The table below lists the gap between filled and empty levels and maximum atomic spin moment of 15 point defects in crystals that contain iodine. All values were calculated with PBE in GPAW.

```
crystal,crystal structure,defect,gap between filled and empty levels (eV),max. spin moment of an atom (μB)
Ca3PI3,Pm-3m,"I vacancy, cell of 27 atoms",0.521,0.0
Cs2HfI6,Fm-3m,"Cs vacancy, cell of 35 atoms",0.000,0.0
SrI2,Pnma,"I vacancy (3-fold site), cell of 23 atoms",0.307,0.0
CsRbI2,R-3m,"Rb vacancy, cell of 27 atoms",0.000,0.1
Cs3SbAsI9,P3m1,"Cs vacancy (site 2 of 3), cell of 27 atoms",0.000,0.1
CsRbK2I2Br2,I-4m2,"K vacancy (next to 4 Br and 2 I), cell of 31 atoms",0.000,0.1
Li4PbSe2I2,P4/mmm,25% S,0.000,0.1
LiIO3,P6_3,"Ti-doped, cell of 30 atoms",0.078,0.2
CsCu2I3,Cmcm,"Te-doped, cell of 24 atoms",0.065,0.2
BiTeI,–,"8.33% Si, sheet",0.313,0.2
CsTlICl,P4mm,12.5% Se,0.226,0.2
CsI,CsCl type,"I interstitial, cell of 33 atoms",0.250,0.2
RbNaHI,P4mm,12.5% Te,0.000,0.3
Zn2PI,–,"S-doped, sheet, cell of 36 atoms",0.295,0.3
CsMnI3,P6_3/mmc,"Mn vacancy, cell of 29 atoms",0.136,4.2
```

The 3 crystals that contain rubidium had a mean gap between filled and empty levels of 0.000 eV, while the mean for the remaining crystals was 0.183 eV. Across the table, the gap between filled and empty levels did not follow the maximum atomic spin moment in any clear way.